Calculations with PBE, carried out in GPAW 26.7.0, provided the mean nearest-neighbour distance and work function of the 11 films with (100) faces that contain aluminium given in the table.

\begin{tabular}{lrrrr}
\hline
crystal & crystal structure & film & mean nearest-neighbour distance (Å) & work function (eV) \\
\hline
NbAl2Ni(100) & I-4m2 & 3.8 Å & 2.538 & 3.9 \\
MnAlGe(100) & – & 10 Å, Mn at the surface & 2.510 & 4.6 \\
VAl3(100) & I4/mmm & 3.8 Å & 2.659 & 4.4 \\
Ti3Al10Ga2(100) & – & 11 Å, Ga at the surface & 2.734 & 4.4 \\
Al5Sb3As2(100) & – & 14 Å, As at the surface & 2.709 & 4.2 \\
Li9Al4(100) & P-1 & 8.7 Å & 2.687 & 3.5 \\
Al2CoNi(100) & P2\_1 & 13.8 Å & 2.402 & 4.6 \\
Al6GaGe(100) & – & 13 Å, Ge at the surface & 2.800 & 4.3 \\
Al6GaIn(100) & – & 13 Å, In at the surface & 2.838 & 3.9 \\
AlGa4As5(100) & I-4 & 4.5 Å & 2.435 & 4.8 \\
BaAl4(100) & I4/mmm & 9.1 Å & 2.862 & 3.5 \\
\hline
\end{tabular}

The work functions and mean nearest-neighbour distances in the table are broadly anticorrelated: crystals with a larger work function mostly show a smaller mean nearest-neighbour distance. An exception to this trend is Ti3Al10Ga2(100): its work function is larger than that of NbAl2Ni(100) (4.4 eV vs 3.9 eV), yet its mean nearest-neighbour distance is larger (2.734 Å vs 2.538 Å). The largest mean nearest-neighbour distance in the table is found for BaAl4(100), at 2.862 Å, and the smallest for Al2CoNi(100), at 2.402 Å.